Table 1 lists the effective hole mass, lattice thermal conductivity at 300 K and band gap of 17 crystals of four elements. I calculated all values with r2SCAN in the unnamed code.

```
crystal	structure	hole mass (mₑ)	lattice thermal conductivity at 300 K (W/(m K))	band gap (eV)
AlAgHg2Te4	I-42m	0.24	0.86	0.508
MgPb2SeS2	P-3m1	0.26	0.87	0.626
CdAg2SiTe4	I-42m	0.21	1.11	0.643
Zn2AlAgSe4	I-42m	0.40	3.38	1.661
ZnCd5Te4Se2	P3m1	0.28	3.83	0.753
MgCd5Te4Se2	P3m1	0.32	3.87	0.914
Cd3TeSeS	Imm2	0.25	4.52	0.957
Sc2Al2InN5	C2/m	0.61	6.17	2.210
Mg2CdSeS2	Cmc2_1	0.69	7.06	2.950
YSc3InN5	Imm2	0.46	9.11	0.976
YSc3InN5	R3m	0.42	10.51	0.876
MgSnAsP	I2_12_12_1	0.27	13.28	1.369
SiSn2PbO8	Cmmm	1.70	15.27	0.884
Al2Ga2InAs5	Imm2	0.19	20.83	1.178
AlGaInAs3	P3m1	0.14	21.36	0.638
AlInBP3	Cm	0.29	26.66	0.865
Al3SbAsP	P3m1	0.27	35.15	0.834
```

The calculated lattice thermal conductivity at 300 K is lowest for AlAgHg2Te4, with 0.86 W/(m K), and highest for Al3SbAsP, with 35.15 W/(m K). Across this set, the band gap does not follow the lattice thermal conductivity at 300 K in any clear way. I find a mean lattice thermal conductivity at 300 K of 25.03 W/(m K) for the 3 crystals that contain phosphorus, and of 7.77 W/(m K) for the rest.